Calculated band gap and shear modulus of crystals of space group P2/m that contain sulfur

This section records the band gap and shear modulus calculated for 10 crystals of space group P2/m that contain sulfur. All values came from PBE+D3(BJ) calculations carried out in VASP 6.6.1.

| crystal | band gap (eV) | shear modulus (GPa) |
|---|---|---|
| Hf2PtSnS8 | 0.693 | 29 |
| HfSeS | 0.391 | 28 |
| Sb2TeSeS | 0.381 | 24 |
| PtSnSe2S2 | 0.281 | 28 |
| TiPtS4 | 0.252 | 29 |
| ZrSeS | 0.188 | 27 |
| HfSnSe2S2 | 0.000 | 20 |
| Sb4Se3S3 | 0.000 | 25 |
| TiPtSe2S2 | 0.000 | 24 |
| GeSeS | 0.000 | 23 |

For the 3 crystals in the table that contain hafnium, the band gap averaged 0.361 eV. The remaining crystals averaged 0.157 eV. Crystals with a higher shear modulus tended to have a larger band gap as well. One exception was ZrSeS, whose shear modulus of 27 GPa was higher than the 24 GPa of Sb2TeSeS, while its band gap, 0.188 eV, was smaller than that of Sb2TeSeS, 0.381 eV. TiPtS4 and HfSeS formed another exception. Even though TiPtS4 showed a higher shear modulus than HfSeS (29 GPa and 28 GPa), the band gap calculated for TiPtS4, 0.252 eV, was smaller than the 0.391 eV calculated for HfSeS.